# Calculated maximum atomic spin moments of crystals of four elements

For 12 crystals of four elements we compute the maximum atomic spin moments with PBE+U in VASP 6.6.1. The table gives the values. The structures come from a prior relaxation with PBEsol. We take the mean atomic mass directly from the formula, not from the calculations.

| crystal | structure | max. spin moment of an atom (μB) | mean atomic mass (u) |
|---|---|---|---|
| Gd2GaAu2Bi | P-6m2 | 7.00 | 165 |
| KNaMnF4 | I4mm | 4.69 | 28 |
| MnZnCdS3 | Imm2 | 4.47 | 55 |
| Ba2NbFeO6 | P4/mmm | 4.29 | 52 |
| LaYMn2O6 | P-3m1 | 3.91 | 43 |
| Li12Mn4SO11 | Amm2 | 3.79 | 18 |
| CoCu2SnS4 | Fmm2 | 2.39 | 54 |
| PrBi2IO4 | P4/mmm | 1.91 | 94 |
| KNaNiF4 | I4mm | 1.88 | 28 |
| Cu2SeSO8 | Amm2 | 0.76 | 31 |
| La2TiBiO6 | R3 | 0.45 | 63 |
| Zr2HfTiS8 | Pmm2 | 0.30 | 55 |

Among the crystals, Gd2GaAu2Bi reaches the largest maximum atomic spin moment with 7.00 μB, while Zr2HfTiS8 shows the smallest maximum atomic spin moment with 0.30 μB. We find no clear connection between the mean atomic mass and the maximum atomic spin moment here.